### The Young's modulus, elastic constant C11 and band gap of crystals that contain arsenic

What follows is a table of Young's modulus, elastic constant C11 and band gap for 9 crystals that contain arsenic, all of it calculated with PBEsol in the unnamed code.

\begin{tabular}{lrrrr}
\hline
crystal & structure & Young's modulus (GPa) & C11 (GPa) & band gap (eV) \\
\hline
Sr2Au2AsP & P-6m2 & 99.5 & 161.40 & 0.000 \\
Ca4As2O & I4/mmm & 106.6 & 136.50 & 1.104 \\
Al3In2As2P3 & R3m & 94.0 & 127.83 & 0.821 \\
Al3Ga3SbAs5 & P3m1 & 94.5 & 122.20 & 0.000 \\
Ga3SbAs2 & P3m1 & 89.0 & 111.92 & 0.000 \\
Al2CuAsTe2 & I-4m2 & 75.1 & 108.14 & 0.826 \\
Al5Sb4As & I-4 & 78.0 & 91.65 & 1.149 \\
Mg2GeSnAs4 & I-4 & 60.5 & 76.36 & 0.594 \\
RbSr2AsBr2 & P-6m2 & 34.6 & 44.10 & 0.510 \\
\hline
\end{tabular}

The highest Young's modulus in the table belongs to Ca4As2O, at 106.6 GPa, and the lowest to RbSr2AsBr2, at 34.6 GPa. I see a general tendency for the elastic constant C11 to be higher when the Young's modulus is higher. It is a tendency, not a law. The rule does not hold for Ca4As2O compared with Sr2Au2AsP. Its Young's modulus is higher (106.6 GPa versus 99.5 GPa), but its elastic constant C11 is lower (136.50 GPa versus 161.40 GPa).